This table collects PBE results for the density of states near the Fermi level, maximum atomic spin moment and degree of spin polarisation near the Fermi level of 10 crystals that contain vanadium. I performed the calculations with FLEUR MaX-R8.1. The structures used here had been relaxed beforehand with PBE+D3(BJ), a different method.

| crystal | structure | DOS within 0.2 eV of the Fermi level (states/eV per atom) | max. spin moment of an atom (μB) | degree of spin polarisation (%) |
|---|---|---|---|---|
| VPtTe4 | P2/m | 0.588 | 1.53 | 46.14 |
| HfVTe4 | P2/m | 0.491 | 1.43 | 56.34 |
| VPtSe4 | P2/m | 0.497 | 1.28 | 59.89 |
| VSnSeS3 | P3m1 | 0.395 | 1.16 | 75.31 |
| HfVS4 | P2/m | 0.463 | 0.99 | 85.30 |
| VSnSe2S2 | C2/m | 0.556 | 0.86 | 48.16 |
| V2Se3S | P3m1 | 0.416 | 0.78 | 26.83 |
| VTeSe | R3m | 0.483 | 0.69 | 29.11 |
| VMoSe3S | P3m1 | 0.328 | 0.68 | 42.00 |
| VMoS4 | P-6m2 | 0.322 | 0.63 | 35.50 |

Crystals with a larger maximum atomic spin moment tend to have a higher density of states near the Fermi level as well. An exception is found for VSnSeS3 and VTeSe: the maximum atomic spin moment of VSnSeS3 is larger (1.16 μB against 0.69 μB), yet its density of states near the Fermi level is lower (0.395 states/eV per atom against 0.483 states/eV per atom).